Table of minimum direct gaps for crystals of three elements

For 12 crystals of three elements, the minimum direct gaps were calculated with LDA, using VASP, and the results are collected in the following table. Structural relaxation was carried out beforehand, with PBE. Unlike the other columns, the mean atomic mass is not calculated but taken from the formula.

```
crystal                     mean atomic mass (u)  minimum direct gap (eV)
Al2CS (P3m1)                                24.5                    2.150
SnS2O6 (Pa-3)                               31.0                    1.833
LaYO3 (P3m1)                                55.2                    4.291
HfSi2O6 (C222)                              36.7                    4.938
TaBiO4 (I4_1/amd)                           75.7                    3.288
K3Cd2Cl7 (I4/mmm)                           49.2                    2.558
LiNbO3 (R3c)                                29.6                    3.461
NbVO5 (Cm)                                  32.0                    1.927
PbSnS2 (Pmc2_1)                             97.5                    1.024
SnSO5 (Pnma)                                33.0                    0.164
CdPdO2 (Pmna)                               62.7                    0.857
CsPbBr3 (cubic perovskite)                 116.0                    1.589
```

The largest minimum direct gap is found for HfSi2O6 and the smallest for SnSO5. The mean atomic mass does not follow the minimum direct gap in any evident way here. Separating the 3 crystals that contain tin from the others gives mean minimum direct gaps of 1.007 eV and 2.784 eV, respectively.